Band gaps for a set of crystals that contain nitrogen

The band gaps listed here for 9 crystals that contain nitrogen are calculated values. We obtained them with SCAN in VASP. The crystal structures were relaxed beforehand with a different method, PBE. No calculation went into the mean atomic mass. It is derived from the formula of each crystal.

```
crystal	structure	band gap (eV)	mean atomic mass (u)
Zr4CN3	Cmmm	0.000	52.4
Y2AlN3	P-3m1	0.922	41.1
ZrGeN2	R-3m	0.274	48.0
MgGeN2	P3m1	0.283	31.2
ZrN	NiAs type	0.000	52.6
In4AsN3	P-43m	0.000	72.0
YAlIn2N4	Cm	0.984	50.2
V4Ga2PN	P-6m2	0.000	48.5
Sc2GaInN4	Pmm2	1.969	41.3
```

Across the table, a higher mean atomic mass tends to go with a smaller band gap. Compare YAlIn2N4 with ZrGeN2. Although YAlIn2N4 has the higher mean atomic mass (50.2 u, against 48.0 u), its band gap of 0.984 eV is larger than the 0.274 eV of ZrGeN2. The same happens for Sc2GaInN4 and MgGeN2. Although Sc2GaInN4 has a higher mean atomic mass (41.3 u, against 31.2 u for MgGeN2), its band gap is larger, at 1.969 eV compared with 0.283 eV. If you separate the 3 crystals that contain indium from the others, their mean band gap is 0.984 eV, against 0.246 eV for the remainder. With mean atomic masses of 41.1 u and 41.3 u, Y2AlN3 and Sc2GaInN4 are nearly alike in this respect. Their band gaps, however, are 0.922 eV and 1.969 eV.

Not every crystal here is known to be makeable. These calculations cannot show that, and some of the entries exist only on paper.